Calculated density, formation energy and mean nearest-neighbour distance of crystals that contain palladium

The table summarizes LDA results from GPAW for the density, formation energy and mean nearest-neighbour distance of 13 crystals that contain palladium. The mean atomic mass is not a calculated result but follows directly from the chemical formula. As a rule, volumes from LDA come out a little smaller than measured, which makes the densities a little too high.

```
crystal              density (g/cm³)  mean atomic mass (u)  formation energy (eV/atom)  mean nearest-neighbour distance (Å)
NiPdRuSi6 (P3m1)                 5.6                 48.30                       −0.37                                 2.37
PdSi2 (fluorite)                 5.8                 54.20                       −0.28                                 2.48
Mn4Zn3Pd (Im-3m)                 8.6                 65.29                        0.22                                 2.54
NiPdSiGe (Pmn2_1)                8.1                 66.46                       −0.48                                 2.35
SrCaPd4P4 (Cmmm)                 6.9                 67.73                       −0.93                                 2.47
CaPd2As2 (I4/mmm)                7.4                 80.55                       −0.77                                 2.62
PdAs2 (Pa-3)                     8.1                 85.42                       −0.37                                 2.44
Sc4NiPd3Sb4 (P-43m)              7.4                 87.07                       −1.08                                 2.63
AgPd3 (Cu3Au type)              12.2                106.78                       −0.02                                 2.74
LuPd2Sn (Heusler)               12.0                126.63                       −0.90                                 2.84
InAuPd2 (Heusler)               13.7                131.16                       −0.42                                 2.75
PdPt5Ge3 (Amm2)                 16.2                144.41                       −0.41                                 2.47
PdBi2 (I4/mmm)                  12.4                174.79                       −0.21                                 2.93
```

No obvious connection between the density and the formation energy emerges from these values. The formation energy spans from −1.08 eV/atom for Sc4NiPd3Sb4 up to 0.22 eV/atom for Mn4Zn3Pd.